Point defects in crystals that contain osmium and their density of states near the Fermi level and defect formation energy

The calculations used PBEsol in VASP 6.6.1 and cover 11 point defects in crystals that contain osmium. For each, the table gives the density of states near the Fermi level and defect formation energy.

<table>
<tr><th>crystal</th><th>crystal structure</th><th>defect</th><th>DOS within 0.4 eV of the Fermi level (states/eV per atom)</th><th>defect formation energy (eV)</th></tr>
<tr><td>CsOs2O6</td><td>Fd-3m</td><td>Cs vacancy, cell of 35 atoms</td><td>0.61</td><td>3.687</td></tr>
<tr><td>OsB2</td><td>Pmmn</td><td>Os vacancy, cell of 23 atoms</td><td>0.24</td><td>3.326</td></tr>
<tr><td>K2OsBr6</td><td>Fm-3m</td><td>Os vacancy, cell of 35 atoms</td><td>0.68</td><td>3.072</td></tr>
<tr><td>Os</td><td>hcp</td><td>N interstitial, +1.5% biaxial strain in the (0001) plane, cell of 37 atoms</td><td>0.58</td><td>2.879</td></tr>
<tr><td>TiOs</td><td>CsCl type</td><td>Os vacancy, cell of 31 atoms</td><td>0.30</td><td>2.705</td></tr>
<tr><td>Cd3Os4Si3</td><td>C2/m</td><td>Si vacancy (next to 2 Cd, 5 Os and 5 Si), cell of 29 atoms</td><td>0.68</td><td>2.648</td></tr>
<tr><td>LaOs4As12</td><td>Im-3</td><td>As-on-Os antisite, cell of 34 atoms</td><td>0.20</td><td>2.102</td></tr>
<tr><td>TiOsP</td><td>P-62m</td><td>P vacancy (next to 6 Os and 3 Ti), cell of 26 atoms</td><td>0.53</td><td>1.858</td></tr>
<tr><td>UOs2Si2</td><td>I4/mmm</td><td>Os vacancy, cell of 29 atoms</td><td>1.18</td><td>1.839</td></tr>
<tr><td>OsO2</td><td>rutile</td><td>B interstitial, cell of 25 atoms</td><td>0.46</td><td>1.137</td></tr>
<tr><td>OsMo3</td><td>Pm-3n</td><td>Os-on-Mo antisite, cell of 32 atoms</td><td>0.96</td><td>0.341</td></tr>
</table>

The highest density of states near the Fermi level in the table belongs to the Os vacancy in UOs2Si2, at 1.18 states/eV per atom, and the lowest density of states near the Fermi level to the As-on-Os antisite in LaOs4As12, at 0.20 states/eV per atom. We find no clear link between the density of states near the Fermi level and the defect formation energy in this set.

All defects are neutral. Their energies refer to atoms exchanged with the pure elements.